# Calculated densities of states near the Fermi level of crystals that contain silicon

Calculations with WC in SIESTA 5.4.2 provided the densities of states near the Fermi level of 8 crystals that contain silicon, which are summarized in the table below. Structural relaxation had been done separately, with r2SCAN, prior to the calculations reported here. Unlike the other columns, the mean atomic mass is taken from the formula and not from the calculations.

```
crystal    structure  mean atomic mass (u)  DOS within 0.2 eV of the Fermi level (states/eV per atom)
SiC               Cm                    20                                                      0.108
BaPtSi3         I4mm                    83                                                      0.339
Cr3Si          Pm-3n                    46                                                      0.682
ZrNbV2Si4       Pmm2                    50                                                      0.696
W2MoSi6         Fmmm                    70                                                      0.076
TiSiGe          Fdd2                    50                                                      0.371
ZrTiSi3Ge         C2                    49                                                      0.362
NbSiC2          P3m1                    36                                                      0.391
```

Among these crystals, ZrNbV2Si4 has the highest density of states near the Fermi level (0.696 states/eV per atom), while W2MoSi6 has the lowest (0.076 states/eV per atom). For these crystals, knowing the mean atomic mass says little about the density of states near the Fermi level.